**Computed formation energy and product of resistivity and mean free path across crystals of four elements**

The following values of formation energy and product of resistivity and mean free path were calculated for 14 crystals of four elements with r2SCAN, using the unnamed plane-wave code. No calculation is involved in the mean atomic mass, which is determined by the formula.

| crystal | structure | formation energy (eV/atom) | mean atomic mass (u) | resistivity × mean free path (×10⁻¹⁶ Ω m²) |
|---|---|---|---|---|
| TiNbVN3 | I4mm | -1.40 | 38.96 | 6.653 |
| TiNbCN | Pmm2 | -0.82 | 41.70 | 11.477 |
| Nb2MoCN2 | I4/mmm | -0.72 | 53.63 | 5.933 |
| TiNbSi2Ge2 | F222 | -0.43 | 57.03 | 20.893 |
| ZrTi2WN2 | Amm2 | -1.10 | 66.47 | 13.761 |
| Zr2HfC2N | P3m1 | -1.42 | 66.49 | 16.398 |
| VWCS | R3m | -0.41 | 69.71 | 9.115 |
| TaWSi2Ge2 | P4/mmm | -0.17 | 94.37 | 22.902 |
| HfWMoC2 | R3m | -0.25 | 96.46 | 9.511 |
| TaWSiC | P3m1 | -0.15 | 101.22 | 12.035 |
| AlAgPtRu | F-43m | -0.17 | 107.75 | 7.796 |
| TaAlCoPt | P4mm | -0.61 | 115.49 | 13.634 |
| InNiAuSn | P3m1 | -0.21 | 122.30 | 9.261 |
| TiCuPtW | P4mm | -0.18 | 122.58 | 10.749 |

Sorting by the product of resistivity and mean free path does not bring the mean atomic mass into any recognizable order.